## Calculated ionisation energy and band gap for films that contain magnesium

This section reports calculated values of the ionisation energy and band gap for 11 films that contain magnesium. All calculations were carried out in VASP at the HSE06 level. The geometries were not optimized with the present method. They had been relaxed with PBE in advance.

```
crystal,crystal structure,film,ionisation energy (eV),band gap (eV)
Mg3ZnO4(110),P4/mmm,4.3 Å,5.99,3.75
MgZnO2(11-20),P3m1,8.2 Å,6.89,3.70
MgPbSeS(11-20),R3m,4.0 Å,5.91,3.30
Mg2TeS(010),Cm,6.5 Å,6.15,3.25
Mg2GeSe3(11-20),P-3m1,3.9 Å,6.30,2.96
MgMnS2(010),Cm,3.6 Å,5.50,2.30
MgGeN2(11-20),P3m1,6.5 Å,5.88,2.20
MgPbTeSe(11-20),R3m,6.4 Å,5.03,1.30
SrMg2N2(11-20),P-3m1,3.6 Å,3.61,1.27
CaMg2Bi2(11-20),P-3m1,7.2 Å,4.49,0.82
CaMgAl4Si4(11-20),–,"8 Å, Mg at the surface",4.54,0.53
```

In general, the ionisation energy is higher where the band gap is larger. A counterexample is provided by Mg3ZnO4(110) and Mg2GeSe3(11-20). The former has the larger band gap, 3.75 eV as opposed to 2.96 eV, but the lower ionisation energy, 5.99 eV as opposed to 6.30 eV. The crystals Mg3ZnO4(110) and CaMgAl4Si4(11-20) mark the two ends of the range in band gap, with 3.75 eV and 0.53 eV, respectively.